This section collects maximum atomic spin moments for 17 crystals that contain ruthenium. The values are results of r2SCAN calculations carried out with the unnamed code. The crystal structures used here had been relaxed beforehand with PBEsol. The mean atomic mass requires no calculation of the crystal. It is obtained from the formula alone.

```
crystal            structure  max. spin moment of an atom (μB)  mean atomic mass (u)
Mn2PtRuSb2            Pmn2_1                              3.78                 108.3
Ag4Ru                   I4/m                              1.64                 106.5
Mn2PtRuAs2            Pmn2_1                              3.69                  92.6
Co3Ru4                  R-3m                              1.93                  83.0
Mn2PtRuP2             Pmn2_1                              3.39                  78.0
RuPbO3      cubic perovskite                              1.12                  71.3
Cr3RuAs4                P2/m                              2.82                  69.6
Co8PdRu                 P2/c                              2.02                  67.9
Fe2NiRu               P4/mmm                              3.03                  67.9
TaRuO4                  Cmmm                              0.60                  57.7
CoRuSi2                 P2_1                              1.00                  54.0
Hf2TiRuO8               C222                              1.15                  52.8
Sr4RuSbO8               C2/m                              0.57                  50.1
Sr2RuSnO6               I4/m                              1.15                  49.1
Sr3Ru2SnO9            P4/mmm                              1.10                  48.5
NbRuO4                 I-4m2                              0.61                  43.0
CaRuO3                I4/mcm                              1.05                  37.8
```

When the crystals are compared pairwise, the one with the higher mean atomic mass mostly has the larger maximum atomic spin moment too. Not every pair follows the rule. For Ag4Ru the mean atomic mass is 106.5 u and for Fe2NiRu it is 67.9 u, yet the maximum atomic spin moment of Ag4Ru (1.64 μB) is smaller than that of Fe2NiRu (3.03 μB).